Below are the defect formation energy and maximum gap near the Fermi level for 10 point defects in crystals that contain gallium. I computed every value with PBE in Quantum ESPRESSO.

<table>
<tr><th>crystal</th><th>crystal structure</th><th>defect</th><th>defect formation energy (eV)</th><th>max. gap near the Fermi level (eV)</th></tr>
<tr><td>GaInCu2O4</td><td>P-3m1</td><td>Li interstitial, cell of 33 atoms</td><td>−0.11</td><td>0.2</td></tr>
<tr><td>Al5GaN6</td><td>Cm</td><td>H interstitial, cell of 37 atoms</td><td>3.23</td><td>2.5</td></tr>
<tr><td>Ga2AsP</td><td>R3m</td><td>P-on-As antisite, cell of 28 atoms</td><td>−0.19</td><td>0.8</td></tr>
<tr><td>Al3Ga2In3N8</td><td>P3m1</td><td>Ga-on-In antisite (site 1 of 3), cell of 48 atoms</td><td>−1.61</td><td>0.5</td></tr>
<tr><td>AlGaCu2S4</td><td>I-4</td><td>Cu-on-Ga antisite, cell of 32 atoms</td><td>1.46</td><td>1.1</td></tr>
<tr><td>GaBO3</td><td>R-3c</td><td>O vacancy, cell of 39 atoms</td><td>5.65</td><td>2.9</td></tr>
<tr><td>AlGaIn2N4</td><td>Pm</td><td>Ga-on-Al antisite, cell of 32 atoms</td><td>1.66</td><td>0.5</td></tr>
<tr><td>AlGa3In2N6</td><td>Pm</td><td>Al-on-Ga antisite (site 3 of 3), cell of 24 atoms</td><td>−1.67</td><td>0.6</td></tr>
<tr><td>Sc2GaN3</td><td>Immm</td><td>Ga-on-Sc antisite, cell of 30 atoms</td><td>3.89</td><td>1.1</td></tr>
<tr><td>Al5GaIn2N8</td><td>P3m1</td><td>In-on-Al antisite (site 5 of 5), cell of 48 atoms</td><td>3.07</td><td>1.0</td></tr>
</table>

Of all rows, the O vacancy in GaBO3 shows the largest maximum gap near the Fermi level, at 2.9 eV. The smallest maximum gap near the Fermi level belongs to the Li interstitial in GaInCu2O4, at 0.2 eV. I see a tendency for the defect formation energy to be higher where the maximum gap near the Fermi level is larger. I note the Al-on-Ga antisite in AlGa3In2N6 as an exception. Against the Li interstitial in GaInCu2O4, it has the larger maximum gap near the Fermi level (0.6 eV against 0.2 eV), while its defect formation energy is lower (−1.67 eV against −0.11 eV). Taking only the 5 crystals that contain indium, I get a mean maximum gap near the Fermi level of 0.6 eV. The others give 1.7 eV.

For the record: neutral defects only, and energies relative to the pure elements for any atoms exchanged.